Computed maximum gap near the Fermi level and defect formation energy for nitrogen vacancies

The table holds 14 nitrogen vacancies with their maximum gap near the Fermi level and defect formation energy, all calculated with PBEsol using Quantum ESPRESSO 7.5.

\begin{tabular}{lrrrr}
\hline
crystal & crystal structure & defect & max. gap near the Fermi level (eV) & defect formation energy (eV) \\
\hline
Al7GaN8 & Cm & N vacancy (site 5 of 8), cell of 31 atoms & 2.7 & 5.9 \\
GaAlN2 & P3m1 & N vacancy (site 6 of 6), cell of 47 atoms & 2.4 & 5.8 \\
GaAl3N4 & Cm & N vacancy (site 2 of 4), −2.25\% biaxial strain in the (001) plane, cell of 31 atoms & 2.0 & 5.0 \\
Ga3AlN4 & Pm & N vacancy (site 1 of 4), cell of 31 atoms & 2.3 & 4.9 \\
Si2GeN4 & P2\_1/m & N vacancy (site 1 of 4), cell of 27 atoms & 1.4 & 4.5 \\
AlGa6InN8 & P-42m & N vacancy (next to 1 Al and 3 Ga), cell of 31 atoms & 1.7 & 4.1 \\
Sc3In2N5 & R-3m & N vacancy (next to 6 Sc), cell of 29 atoms & 0.6 & 3.8 \\
ZnSiN2 & R-3m & N vacancy, cell of 27 atoms & 2.0 & 3.8 \\
AlGa5PN5 & R3 & N vacancy (site 3 of 3), cell of 23 atoms & 1.5 & 3.7 \\
YInN2 & R-3m & N vacancy, cell of 27 atoms & 1.1 & 3.0 \\
Ga5InN6 & Cm & N vacancy (site 1 of 6), cell of 35 atoms & 2.0 & 2.3 \\
GaIn2N3 & Pm & N vacancy (site 4 of 6), cell of 23 atoms & 0.9 & 2.0 \\
ScInN2 & P4/mmm & N vacancy (next to 4 In and 2 Sc), cell of 31 atoms & 0.4 & 1.8 \\
GaInN2 & P3m1 & N vacancy (next to 1 Ga and 3 In), +1.5\% biaxial strain in the (0001) plane, cell of 31 atoms & 1.0 & 1.8 \\
\hline
\end{tabular}

Of all rows, the N vacancy in Al7GaN8 shows the largest maximum gap near the Fermi level, at 2.7 eV. The smallest maximum gap near the Fermi level belongs to the N vacancy in ScInN2, at 0.4 eV. As a rough rule, a larger maximum gap near the Fermi level comes with a higher defect formation energy in these crystals. Compare the N vacancy in Ga5InN6 and the N vacancy in Si2GeN4. The maximum gap near the Fermi level of the N vacancy in Ga5InN6 is larger (2.0 eV against 1.4 eV), and still its defect formation energy is lower (2.3 eV against 4.5 eV). These are neutral defects, and their energies assume atoms are exchanged with the pure elements.